## Crystals that contain nickel: volume per atom and maximum atomic spin moment

Using GPAW 26.7.0 with PBEsol, volume per atom and maximum atomic spin moment were computed for 9 crystals that contain nickel, and these values make up the table below.

```
crystal,volume per atom (Å³),max. spin moment of an atom (μB)
MnNiF4 (Cmmm),11.89,4.32
Fe2NiPt (Pmmm),12.26,2.69
Fe4Ni (Fmmm),10.97,2.34
Fe3Ni3Sn2 (P-6m2),12.85,2.17
VNiPd (P4/nmm),13.34,0.75
NiIr3 (Cu3Au type),13.32,0.65
Ti5NiPb2B (Amm2),16.33,0.22
LaNi4Cu (P-6m2),13.96,0.18
V2CoNiSi2 (P-4m2),13.11,0.15
```

Volume per atom and maximum atomic spin moment tend to move in opposite directions here, a larger volume per atom mostly coming with a smaller maximum atomic spin moment. VNiPd runs against this trend. Its volume per atom is larger than that of V2CoNiSi2 (13.34 Å³ against 13.11 Å³), yet its maximum atomic spin moment is larger (0.75 μB against 0.15 μB). Splitting the table helps. For the 3 crystals that contain iron, the mean maximum atomic spin moment is 2.40 μB, and for the remaining ones it is 1.05 μB. Of all entries, MnNiF4 shows the largest maximum atomic spin moment (4.32 μB), while V2CoNiSi2 shows the smallest (0.15 μB).